The table below lists net spin moment per atom outside the frozen 4f shells and volume per atom for 6 crystals of space group P4/mmm that contain nickel. All values are calculated, using PBE in VASP 6.6.1.

```
crystal      net moment per atom, without frozen 4f (μB)  volume per atom (Å³)
TmNi12Pt3                                           0.42                  12.5
ErAl2Ni9                                            0.14                  12.1
ErTi3Ni4                                            0.12                  14.8
Pr4NdZn3Ni2                                         0.00                  24.0
Tb2Cd8Ni                                            0.00                  23.2
Nd2Zn4Ga4Ni                                         0.00                  19.3
```

The largest volume per atom in the table belongs to Pr4NdZn3Ni2 (24.0 Å³). The smallest belongs to ErAl2Ni9 (12.1 Å³). Crystals with a larger volume per atom mostly have a smaller net spin moment per atom outside the frozen 4f shells. It's a tendency, not a rule. The trend breaks for TmNi12Pt3 and ErAl2Ni9. Their volumes per atom are 12.5 Å³ and 12.1 Å³, their net spin moments per atom outside the frozen 4f shells 0.42 μB and 0.14 μB. So TmNi12Pt3 has the larger volume per atom but a larger net spin moment per atom outside the frozen 4f shells.